The maximum shift of a host atom and maximum gap near the Fermi level of silver vacancies

The following table lists 6 silver vacancies together with their maximum shift of a host atom and maximum gap near the Fermi level, values that were obtained from r2SCAN calculations carried out in VASP 6.6.1.

| crystal | crystal structure | defect | max. shift of a host atom (Å) | max. gap near the Fermi level (eV) |
|---|---|---|---|---|
| BaAgAs | P6_3/mmc | Ag vacancy, cell of 23 atoms | 0.09 | 0.405 |
| InAgS2 | I-42d | Ag vacancy, cell of 31 atoms | 0.13 | 1.058 |
| AgBr | rock salt | Ag vacancy, cell of 31 atoms | 0.07 | 1.382 |
| NaAgSe | P4/nmm | Ag vacancy, cell of 23 atoms | 0.27 | 0.954 |
| AlGaAg2Te4 | I-4 | Ag vacancy (site 2 of 2), cell of 31 atoms | 0.20 | 1.288 |
| AgReO4 | I4_1/a | Ag vacancy, cell of 23 atoms | 0.27 | 2.521 |

For the crystals considered here, knowing the maximum gap near the Fermi level says little about the maximum shift of a host atom, as no consistent relation between them can be seen.